# Table of outward shift of the neighbours and maximum gap near the Fermi level: nitrogen vacancies

This table holds calculated outward shift of the neighbours and maximum gap near the Fermi level for 12 nitrogen vacancies. The method is PBE, and the program is the unnamed code.

| crystal | crystal structure | defect | mean outward shift of neighbours (Å) | max. gap near the Fermi level (eV) |
|---|---|---|---|---|
| Si2N2O | Cmc2_1 | N vacancy, cell of 39 atoms | -0.09 | 1.76 |
| Zr3N4 | Fd-3m | N vacancy, cell of 27 atoms | 0.09 | 0.65 |
| Ge3N4 | P6_3/m | N vacancy (site 1 of 2), cell of 41 atoms | -0.09 | 1.30 |
| Y2Sc2InN5 | C2/m | N vacancy (next to 2 In, 1 Sc and 3 Y), cell of 29 atoms | 0.05 | 0.38 |
| GaAlN2 | R-3m | N vacancy, cell of 51 atoms | 0.03 | 1.79 |
| Sc4AlInN6 | C2/m | N vacancy (next to 2 Al, 1 In and 3 Sc), cell of 23 atoms | 0.06 | 0.55 |
| Sc3AlN4 | C2/m | N vacancy (next to 2 Al and 4 Sc), cell of 31 atoms | 0.08 | 0.43 |
| Sc3InN4 | C2/m | N vacancy (next to 6 Sc), cell of 31 atoms | 0.09 | 0.63 |
| AlN | zinc blende | N vacancy, cell of 53 atoms | 0.02 | 2.65 |
| Si2GeN4 | Imma | N vacancy (next to 2 Ge and 2 Si), cell of 27 atoms | 0.00 | 0.90 |
| YSc4N5 | C2/m | N vacancy (next to 4 Sc and 2 Y), cell of 49 atoms | 0.10 | 0.35 |
| InN | wurtzite | N vacancy, cell of 35 atoms | -0.04 | 0.81 |

- With almost equal maximum gaps near the Fermi level, 1.76 eV and 1.79 eV, the N vacancy in Si2N2O and the N vacancy in GaAlN2 still differ clearly in outward shift of the neighbours: -0.09 Å against 0.03 Å.
- The outward shift of the neighbours is mostly smaller where the maximum gap near the Fermi level is larger.
- Against this tendency, the maximum gap near the Fermi level of the N vacancy in Zr3N4 exceeds that of the N vacancy in Y2Sc2InN5 (0.65 eV against 0.38 eV), while its outward shift of the neighbours is larger: 0.09 Å against 0.05 Å.
- For the 5 crystals that contain scandium, the mean outward shift of the neighbours comes to 0.08 Å. The remaining crystals give -0.01 Å.